For this report, the densities of states near the Fermi level of 8 crystals of space group P6/mmm were calculated with r2SCAN+SOC using VASP, and the results are collected in the following table. Before these calculations, the structures of the crystals had been relaxed with a different method, r2SCAN. The mean atomic mass is included for comparison, and it is obtained from the chemical formula rather than from the calculations.

<table>
<tr><th>crystal</th><th>mean atomic mass (u)</th><th>DOS within 0.2 eV of the Fermi level (states/eV per atom)</th></tr>
<tr><td>NbB2</td><td>38.18</td><td>0.326</td></tr>
<tr><td>CrB2</td><td>24.54</td><td>0.394</td></tr>
<tr><td>MnB2</td><td>25.52</td><td>0.400</td></tr>
<tr><td>FeSn</td><td>87.28</td><td>0.484</td></tr>
<tr><td>SnSb</td><td>120.23</td><td>0.492</td></tr>
<tr><td>InFe</td><td>85.33</td><td>0.560</td></tr>
<tr><td>FeSb</td><td>88.80</td><td>0.598</td></tr>
<tr><td>LaHg2</td><td>180.03</td><td>0.728</td></tr>
</table>

The mean atomic mass and the density of states near the Fermi level appear to be linked, since a higher mean atomic mass generally comes with a higher density of states near the Fermi level in this set. One exception can be seen when comparing NbB2 with CrB2. Although NbB2 has the higher mean atomic mass (38.18 u against 24.54 u), its density of states near the Fermi level of 0.326 states/eV per atom is lower than that of CrB2, which is 0.394 states/eV per atom. Of all the crystals in the table, LaHg2 has the highest density of states near the Fermi level at 0.728 states/eV per atom, while NbB2 has the lowest density of states near the Fermi level at 0.326 states/eV per atom.